### Calculated band gap and surface energy of films with (11-20) faces

The table lists band gap and surface energy for 8 films with (11-20) faces. All values were obtained from PBE calculations in CP2K 2026.2.

```
crystal	crystal structure	film	band gap (eV)	surface energy (J/m²)
Y2ScAlN4(11-20)	R3m	8.2 Å	0.647	1.97
LiAuSn(11-20)	P6_3/mmc	4.7 Å	0.000	0.61
Ge2SnTe2Se(11-20)	P3m1	8.4 Å	0.740	0.24
Ta2Nb2CN3(11-20)	P3m1	7.5 Å	0.000	2.90
AlInAs2(11-20)	R3m	6.3 Å	0.481	0.57
NbN(11-20)	NiAs type	4.5 Å	0.000	2.46
Si3Ge2C(11-20)	P3m1	3.6 Å	0.549	0.46
IrRu(11-20)	WC type	8.1 Å	0.000	3.36
```

The data show a tendency for surface energy to be lower where band gap is larger. For Y2ScAlN4(11-20) and AlInAs2(11-20), the trend is reversed: 0.647 eV against 0.481 eV in band gap, but 1.97 J/m² against 0.57 J/m² in surface energy, so the surface energy of Y2ScAlN4(11-20) is higher.